### Densities of states near the Fermi level of crystals that contain vanadium: calculated values

For 15 crystals that contain vanadium, the densities of states near the Fermi level were calculated with LAK, using VASP. The results are collected in the following table. Before these calculations, the structures had been relaxed with a different method, r2SCAN. The mean atomic mass was not a result of the calculations. It followed directly from the formula.

```json
[
  {"crystal": "TaNb2VN4 (P3m1)", "mean atomic mass (u)": 59, "DOS within 0.2 eV of the Fermi level (states/eV per atom)": 0.063},
  {"crystal": "NbVO4 (Cmmm)", "mean atomic mass (u)": 35, "DOS within 0.2 eV of the Fermi level (states/eV per atom)": 0.239},
  {"crystal": "HfV2Si6 (C222)", "mean atomic mass (u)": 50, "DOS within 0.2 eV of the Fermi level (states/eV per atom)": 0.275},
  {"crystal": "VW2Si6 (Immm)", "mean atomic mass (u)": 65, "DOS within 0.2 eV of the Fermi level (states/eV per atom)": 0.278},
  {"crystal": "HfTi3VN5 (Cm)", "mean atomic mass (u)": 44, "DOS within 0.2 eV of the Fermi level (states/eV per atom)": 0.377},
  {"crystal": "VMoN2 (P3m1)", "mean atomic mass (u)": 44, "DOS within 0.2 eV of the Fermi level (states/eV per atom)": 0.401},
  {"crystal": "NbVC2 (R-3m)", "mean atomic mass (u)": 42, "DOS within 0.2 eV of the Fermi level (states/eV per atom)": 0.485},
  {"crystal": "Nb2VCN2 (Amm2)", "mean atomic mass (u)": 46, "DOS within 0.2 eV of the Fermi level (states/eV per atom)": 0.497},
  {"crystal": "VMoP2 (P3m1)", "mean atomic mass (u)": 52, "DOS within 0.2 eV of the Fermi level (states/eV per atom)": 0.513},
  {"crystal": "Ti2V2SiGe (P4mm)", "mean atomic mass (u)": 50, "DOS within 0.2 eV of the Fermi level (states/eV per atom)": 0.519},
  {"crystal": "TaVS5 (I4mm)", "mean atomic mass (u)": 56, "DOS within 0.2 eV of the Fermi level (states/eV per atom)": 0.554},
  {"crystal": "VMoAs2 (P3m1)", "mean atomic mass (u)": 74, "DOS within 0.2 eV of the Fermi level (states/eV per atom)": 0.601},
  {"crystal": "V4CN3 (P3m1)", "mean atomic mass (u)": 32, "DOS within 0.2 eV of the Fermi level (states/eV per atom)": 0.651},
  {"crystal": "V4CN3 (Pm-3m)", "mean atomic mass (u)": 32, "DOS within 0.2 eV of the Fermi level (states/eV per atom)": 0.728},
  {"crystal": "V3Si (Pm-3n)", "mean atomic mass (u)": 45, "DOS within 0.2 eV of the Fermi level (states/eV per atom)": 1.378}
]
```

Of all the crystals listed, V3Si had the highest density of states near the Fermi level and TaNb2VN4 the lowest. Between the mean atomic mass and the density of states near the Fermi level, no clear relation could be made out for these crystals. The density of states near the Fermi level increased step by step along the series VMoN2 0.401 states/eV per atom, VMoP2 0.513 states/eV per atom, VMoAs2 0.601 states/eV per atom, in which one element moved down its group and nothing else changed.